## The density, formation energy and mean nearest-neighbour distance of crystals that contain niobium

The table below lists the calculated density, formation energy and mean nearest-neighbour distance of 12 crystals that contain niobium, obtained with r2SCAN in VASP.

| crystal | density (g/cm³) | formation energy (eV/atom) | mean nearest-neighbour distance (Å) |
|---|---|---|---|
| TiNb (CsCl type) | 6.70 | 0.09 | 2.830 |
| NbW4 (I4/mmm) | 16.85 | -0.05 | 2.751 |
| Nb2PtIrMo4 (Pm) | 12.40 | -0.24 | 2.567 |
| Nb7NiSi8 (Pm) | 6.48 | -0.52 | 2.468 |
| Nb6C5S (P-31m) | 7.51 | -0.57 | 2.246 |
| Nb2WCN2 (I4mm) | 10.41 | -0.60 | 2.121 |
| Nb2CrMoN2 (P2_1/m) | 8.51 | -0.86 | 2.120 |
| Ta4Nb2N3 (Cm) | 13.13 | -1.06 | 2.150 |
| HfTiNb2C2N2 (P3m1) | 8.81 | -1.21 | 2.203 |
| TiTaNbN3 (Imm2) | 9.73 | -1.41 | 2.138 |
| TiNbN2 (I4_1/amd) | 6.90 | -1.57 | 2.131 |
| KSrNbWO6 (F-43m) | 6.53 | -2.77 | 2.145 |

- The largest mean nearest-neighbour distance in the table belongs to TiNb (2.830 Å), and the smallest to Nb2CrMoN2 (2.120 Å).
- Looking down the table, the crystals with a higher formation energy mostly show a larger mean nearest-neighbour distance as well.
- Nb2CrMoN2 does not fit this tendency: its formation energy is higher than that of KSrNbWO6 (-0.86 eV/atom against -2.77 eV/atom), yet its mean nearest-neighbour distance is smaller (2.120 Å against 2.145 Å).